# Calculated longitudinal speed of sound, Young's modulus, Poisson's ratio and transverse speed of sound of crystals that contain caesium

The table below gives the longitudinal speed of sound, Young's modulus, Poisson's ratio and transverse speed of sound of 20 crystals that contain caesium, as calculated with MACE-MPA-0 in MACE 0.3.16.

```
crystal               structure  longitudinal speed of sound (km/s)  Young's modulus (GPa)  Poisson's ratio  transverse speed of sound (km/s)
CsNbO3         cubic perovskite                                6.88                  248.9           0.2423                             4.010
CsLaTa2O6                 Fm-3m                                5.48                  171.1           0.3408                             2.695
CsMnF3         cubic perovskite                                4.47                   77.7           0.2597                             2.550
CsAsH2O4                   P2_1                                2.69                   16.6           0.3252                             1.372
CsKNb2O6                 P4/mmm                                7.37                  249.2           0.2379                             4.319
Cs4SeS                     R-3m                                2.86                   22.8           0.2911                             1.551
Cs2NbSbO6                P4/mmm                                6.13                  218.1           0.2125                             3.706
Cs5RbBr2O2               I4/mmm                                2.84                   25.8           0.2691                             1.593
Cs4VInP4                   I222                                2.85                   18.4           0.3633                             1.320
Cs4Na3LiSi2O8                P1                                3.29                   27.8           0.3401                             1.622
Cs4TeSe5                     Cm                                2.13                   14.4           0.2934                             1.154
CsTlI2                   P4/mmm                                1.93                   15.4           0.2940                             1.041
Cs2Sr2Br3Cl3              P-4m2                                3.12                   23.5           0.2974                             1.674
CsRbCl2O6                   R3m                                2.71                   16.9           0.2937                             1.464
CsSbO3         cubic perovskite                                5.25                  170.8           0.1951                             3.233
CsTi2P2                  I4/mmm                                3.86                   44.0           0.2742                             2.155
CsLaHf2O6                P4/mmm                                5.90                  228.6           0.2748                             3.285
Cs2SnPbCl6               P4/mmm                                3.18                   27.5           0.2957                             1.713
Cs2Rb2Br2O               I4/mmm                                2.45                   15.4           0.3041                             1.300
Cs2YAuI6                 P4/mmm                                2.12                   17.0           0.2554                             1.214
```

Of the crystals in the table, CsKNb2O6 has the highest Young's modulus, at 249.2 GPa, and Cs4TeSe5 the lowest, at 14.4 GPa. A tendency is apparent: the longitudinal speed of sound is mostly higher in those crystals where the Young's modulus is higher. An exception is found in Cs5RbBr2O2 and Cs4SeS. The Young's modulus of Cs5RbBr2O2 is higher (25.8 GPa against 22.8 GPa), but its longitudinal speed of sound, at 2.84 km/s, is lower than that of Cs4SeS, at 2.86 km/s. The 3 crystals that contain niobium have a mean Young's modulus of 238.7 GPa, while the remaining crystals have a mean of 54.9 GPa.

It should be borne in mind that such calculations do not establish whether all these crystals can be made. Some of them are purely hypothetical.